Calculations with r2SCAN+D4, run in the unnamed plane-wave code, provide the effective electron mass and minimum direct gap of the 8 crystals of three elements listed below. Before the calculations, the structures were relaxed with r2SCAN. The column for mean atomic mass follows from the formula of each crystal and does not depend on the calculations.

| crystal | electron mass (mₑ) | minimum direct gap (eV) | mean atomic mass (u) |
|---|---|---|---|
| BiBrO (Pnma) | 0.59 | 3.307 | 102 |
| Mg5Zn2O7 (C2/m) | 0.34 | 4.476 | 26 |
| Cd2SeS (R3m) | 0.12 | 1.176 | 84 |
| MgZnO2 (P3m1) | 0.32 | 3.002 | 30 |
| Ga5As4P (Cm) | 0.07 | 1.209 | 68 |
| MgZn4O5 (C2/m) | 0.25 | 2.412 | 37 |
| GaInS3 (C2/m) | 0.12 | 0.715 | 56 |
| BeCd2Se3 (Cc) | 0.15 | 1.777 | 78 |

The extremes of the effective electron mass in this set are BiBrO, at 0.59 mₑ, and Ga5As4P, at 0.07 mₑ, the former being the largest and the latter the smallest. A larger minimum direct gap is usually accompanied by a larger effective electron mass in this table. Not every crystal fits. Ga5As4P has a larger minimum direct gap than GaInS3 (1.209 eV against 0.715 eV), but a smaller effective electron mass (0.07 mₑ against 0.12 mₑ). A mean effective electron mass of 0.38 mₑ is found for the 4 entries that contain oxygen, against 0.11 mₑ for the rest of the table.